Data set of maximum gap near the Fermi level and substitution energy for point defects in crystals that contain germanium

Each row of the table is one of 15 point defects in crystals that contain germanium, and the columns give the maximum gap near the Fermi level and substitution energy. All values come from calculations with PBEsol, run in VASP.

```
crystal     crystal structure                             defect  max. gap near the Fermi level (eV)  substitution energy (eV)
Si3GeO8                  Cmmm         Ga-doped, cell of 24 atoms                                 3.6                       4.4
Ba2ZnGe2O7            P-42_1m         Ga-doped, cell of 24 atoms                                 3.2                       2.1
Mg2SiGeN4                P2_1          S-doped, cell of 32 atoms                                 2.5                       3.2
MgGa2GeN4                 I-4         Sc-doped, cell of 40 atoms                                 2.0                      -1.7
SiGeSn2O8                Imm2         Al-doped, cell of 48 atoms                                 1.9                      -2.0
In2Ge2O7                Fd-3m         Mg-doped, cell of 44 atoms                                 1.5                      -0.8
SiGe5N8                   I-4         Sb-doped, cell of 28 atoms                                 1.2                       3.3
K3LiGe4                  Pnma         Sr-doped, cell of 32 atoms                                 0.8                       0.1
GeSb2Te3Se                  –  Sn-doped, sheet, cell of 28 atoms                                 0.5                      -0.2
ZnGeP2                  I-42d         Sn-doped, cell of 32 atoms                                 0.5                       1.5
SiGe                     Imm2         Sn-doped, cell of 30 atoms                                 0.3                       0.4
Si3Ge2                   Imm2          P-doped, cell of 30 atoms                                 0.3                       0.4
Si7Ge5                     R3         Sb-doped, cell of 24 atoms                                 0.2                       0.9
Si3Ge5                     Cm         In-doped, cell of 32 atoms                                 0.2                       0.8
GeBi2Te2S2                  –  Cl-doped, sheet, cell of 28 atoms                                 0.2                       0.1
```

Comparing the maximum gap near the Fermi level with the substitution energy across the table, no clear pattern appears. Among the crystals, 4 contain oxygen. Their mean maximum gap near the Fermi level is 2.5 eV, compared with 0.8 eV for the others. The defects are neutral, and their energies are for atoms exchanged with the pure elements.